# Density, formation energy and volume per atom computed for a set of crystals of space group Cmcm

For 12 crystals of space group Cmcm, the density, formation energy and volume per atom were calculated with PBEsol in VASP and are given in the table.

| crystal | density (g/cm³) | formation energy (eV/atom) | volume per atom (Å³) |
|---|---|---|---|
| CrPO4 | 3.97 | −2.1684 | 10.2 |
| WB | 15.71 | −0.4093 | 10.3 |
| NbCuO3 | 6.27 | −1.9281 | 10.8 |
| AgNbO3 | 6.95 | −1.9257 | 11.9 |
| AlNiRu | 8.24 | −0.2529 | 12.5 |
| TiCu2 | 7.53 | −0.1145 | 12.9 |
| NaClO4 | 2.51 | −0.6792 | 13.5 |
| Nb2O5 | 4.52 | −2.7142 | 13.9 |
| BaSbClO2 | 5.34 | −2.2052 | 20.3 |
| LiAuTe | 8.08 | −0.4289 | 22.7 |
| CsAg2BrCl2 | 4.53 | −0.9575 | 30.5 |
| InPbI3 | 5.96 | −0.7117 | 39.1 |

Crystals with a higher density tend to have a higher formation energy. NbCuO3 has a higher density than NaClO4, 6.27 g/cm³ against 2.51 g/cm³. Its formation energy is nevertheless lower, −1.9281 eV/atom against −0.6792 eV/atom. Nb2O5 and CsAg2BrCl2 have nearly the same density (4.52 g/cm³ and 4.53 g/cm³) but clearly different formation energies (−2.7142 eV/atom and −0.9575 eV/atom).